Calculated mean nearest-neighbour distance, effective hole mass and band gap of crystals that contain boron

For 11 crystals that contain boron, the mean nearest-neighbour distance, effective hole mass and band gap were obtained from LDA calculations in VASP and are collected in the following table.

| crystal | mean nearest-neighbour distance (Å) | hole mass (mₑ) | band gap (eV) |
|---|---|---|---|
| B3AsO6 (C2) | 1.407 | 2.9 | 4.60 |
| YScB2O6 (R-3) | 1.535 | 1.5 | 4.58 |
| GaBN2 (P-62m) | 1.550 | 1.1 | 2.10 |
| Al3GaB2N6 (P3m1) | 1.716 | 0.7 | 3.69 |
| GaInBN3 (P3m1) | 1.760 | 0.5 | 0.92 |
| InBN2 (R3m) | 1.689 | 0.4 | 0.94 |
| AlB2PN2 (I-4m2) | 1.754 | 0.4 | 0.84 |
| BP (wurtzite) | 1.943 | 0.4 | 0.80 |
| B4Sb2AsP (R3m) | 2.060 | 0.2 | 0.45 |
| AlBAs2 (P-4m2) | 2.202 | 0.2 | 0.54 |
| Al3BAs4 (R3m) | 2.298 | 0.2 | 0.43 |

The band gap ranges from 0.43 eV for Al3BAs4 to 4.60 eV for B3AsO6. A tendency for the band gap to be smaller in crystals whose mean nearest-neighbour distance is larger can be seen in the table. An exception is found for Al3GaB2N6 and GaBN2. The mean nearest-neighbour distance of Al3GaB2N6 is larger (1.716 Å against 1.550 Å), yet its band gap is larger (3.69 eV against 2.10 eV). Nearly the same mean nearest-neighbour distance is calculated for Al3GaB2N6 (1.716 Å) and InBN2 (1.689 Å), while the values of the band gap, 3.69 eV and 0.94 eV, are clearly different.